Ionisation energy, electron affinity and band gap for a set of films that contain magnesium

Listed below are 11 films that contain magnesium. For each, the ionisation energy, electron affinity and band gap were obtained by calculation with PBEsol in GPAW 26.7.0.

| crystal | crystal structure | film | ionisation energy (eV) | electron affinity (eV) | band gap (eV) |
|---|---|---|---|---|---|
| MgZnCdO3(11-20) | P3m1 | 8.3 Å | 5.629 | 4.4 | 1.199 |
| MgZnSe2(10-10) | P6_3mc | 7.1 Å | 5.913 | 4.3 | 1.579 |
| MgGeAs2(010) | Pna2_1 | 4.2 Å | 5.415 | 4.1 | 1.296 |
| MgCdF4(100) | Cmmm | 3.5 Å | 6.933 | 4.0 | 2.952 |
| MgTe2(110) | Pa-3 | 7.4 Å | 4.765 | 3.9 | 0.911 |
| Mg2Si(110) | antifluorite | 11.2 Å | 3.986 | 3.7 | 0.260 |
| MgZnO2(100) | Pmn2_1 | 8.2 Å | 5.756 | 3.6 | 2.149 |
| MgZn3S4(11-20) | P3m1 | 9.6 Å | 6.147 | 3.4 | 2.711 |
| Mg2TeS(11-20) | – | 9 Å, S at the surface | 6.073 | 3.4 | 2.703 |
| MgSe(11-20) | wurtzite | 4.2 Å | 6.434 | 3.3 | 3.107 |
| MgSiN2(110) | – | 10 Å, Mg at the surface | 5.366 | 2.7 | 2.660 |

The highest ionisation energy in the table belongs to MgCdF4(100), with 6.933 eV, and the lowest to Mg2Si(110), with 3.986 eV. A larger band gap goes, as a rule, with a higher ionisation energy. Of MgSiN2(110) and MgZnCdO3(11-20), it is MgSiN2(110) that has the larger band gap (2.660 eV, against 1.199 eV for MgZnCdO3(11-20)). Its ionisation energy, however, is lower: 5.366 eV against 5.629 eV.